## Computed values for crystals with the Heusler structure: linear thermal expansion coefficient at 300 K, elastic constant C11 and entropy at 298 K

For each of 17 crystals with the Heusler structure, the table gives the linear thermal expansion coefficient at 300 K, elastic constant C11 and entropy at 298 K as calculated with PET-OMAD-S in UPET 0.3.1.

```
crystal	linear thermal expansion at 300 K (×10⁻⁶/K)	C11 (GPa)	entropy at 298 K (J/(K·mol of atoms))
Zn2AgAu	21.4	127.32	44.13
LiIn2Pd	20.2	88.80	37.94
LiCu2Si	19.8	132.36	27.78
ScAlAg2	16.9	112.94	37.56
ScPd2Sn	16.9	147.95	41.15
TiGaCu2	16.4	141.37	34.87
TiInCu2	15.1	148.49	35.80
TiAlAu2	14.7	154.59	42.87
TiAlPd2	14.4	180.86	36.79
TiGaNi2	14.4	194.38	33.02
ZrInAu2	14.3	138.81	47.77
ScAlPd2	14.2	162.38	35.48
ScInNi2	13.9	165.69	34.46
TiAlCu2	13.8	157.49	31.07
ZrAlCu2	13.0	160.73	34.00
AlGaCo2	10.8	247.37	24.94
LuRu2Sn	9.1	275.32	35.98
```

Of the crystals listed, LuRu2Sn has the highest elastic constant C11 (275.32 GPa) and LiIn2Pd the lowest elastic constant C11 (88.80 GPa). There is a general tendency for a higher elastic constant C11 to be accompanied by a smaller linear thermal expansion coefficient at 300 K. One departure from the tendency involves TiGaNi2 and TiAlCu2. Although TiGaNi2 has the higher elastic constant C11 of the two, at 194.38 GPa against 157.49 GPa, its linear thermal expansion coefficient at 300 K of 14.4 ×10⁻⁶/K is larger than the 13.8 ×10⁻⁶/K of TiAlCu2. TiInCu2 and ZrInAu2 likewise break the trend. The elastic constant C11 of TiInCu2 is higher, at 148.49 GPa compared with 138.81 GPa, whereas its linear thermal expansion coefficient at 300 K is larger: 15.1 ×10⁻⁶/K against 14.3 ×10⁻⁶/K for ZrInAu2.